**Volume per atom, density and formation energy of crystals of space group P6_3/mmc that contain lead**

The following values of the volume per atom, density and formation energy refer to 8 crystals of space group P6_3/mmc that contain lead and were obtained from PBE calculations performed with VASP.

| crystal | volume per atom (Å³) | density (g/cm³) | formation energy (eV/atom) |
|---|---|---|---|
| InPb2N | 24.06 | 9.4 | 0.391 |
| GdInPb | 28.75 | 9.2 | −0.290 |
| AuPbO2 | 19.05 | 9.5 | −0.623 |
| CaPb2 | 32.86 | 7.7 | −0.314 |
| LaCuPb | 26.15 | 8.7 | −0.421 |
| GdCuPb | 23.55 | 10.1 | −0.363 |
| ZnPb3 | 28.60 | 10.0 | 0.117 |
| Na2MgPb | 29.39 | 3.9 | −0.147 |

Crystals with a higher density tend, on the whole, to have a smaller volume per atom. The tendency does not hold for ZnPb3 and InPb2N. With a density of 10.0 g/cm³, ZnPb3 exceeds InPb2N (9.4 g/cm³) in this respect, but its volume per atom of 28.60 Å³ is larger than that of InPb2N, which is 24.06 Å³. For ZnPb3, the mean atomic mass is 172 u, while for InPb2N it is 136 u. This difference accounts for the greater density of ZnPb3, despite its larger volume per atom. At the upper end of the volume per atom values stands CaPb2, with 32.86 Å³. At the lower end stands AuPbO2, with 19.05 Å³.

With PBE, the calculated volume is usually a little larger than the measured one, which makes the density slightly too low.